Calculated values of volume per atom, Debye temperature, longitudinal speed of sound and Young's modulus follow for 11 crystals of space group C2/m. Method: MACE-MPA-0. Program: MACE 0.3.16.

| crystal | volume per atom (Å³) | elastic Debye temperature (K) | longitudinal speed of sound (km/s) | Young's modulus (GPa) |
|---|---|---|---|---|
| AgAu3Pd4 | 16.622 | 228.09 | 3.73 | 115.28 |
| Mg2CuHg3O6 | 13.799 | 266.10 | 4.00 | 79.85 |
| Sr2LaTaP4 | 24.659 | 304.22 | 4.70 | 94.00 |
| NiCu2Pt | 12.764 | 331.55 | 4.62 | 177.66 |
| MgS2 | 20.634 | 365.92 | 6.24 | 57.58 |
| FeCo3 | 11.215 | 384.00 | 5.22 | 152.59 |
| AlInCu2O4 | 12.307 | 439.33 | 6.11 | 138.28 |
| Zr4Nb2N3 | 15.187 | 464.14 | 6.63 | 225.29 |
| Sr2ZrHfO6 | 14.178 | 497.30 | 6.48 | 212.44 |
| CoNiMo6B6 | 10.279 | 686.25 | 8.27 | 455.69 |
| Al6GaInN8 | 9.257 | 861.83 | 9.32 | 381.93 |

Crystals with a higher Young's modulus mostly have a smaller volume per atom. Compare Zr4Nb2N3 and AlInCu2O4. Young's modulus: 225.29 GPa and 138.28 GPa. Volume per atom: 15.187 Å³ and 12.307 Å³. So Zr4Nb2N3 has the higher Young's modulus but the larger volume per atom.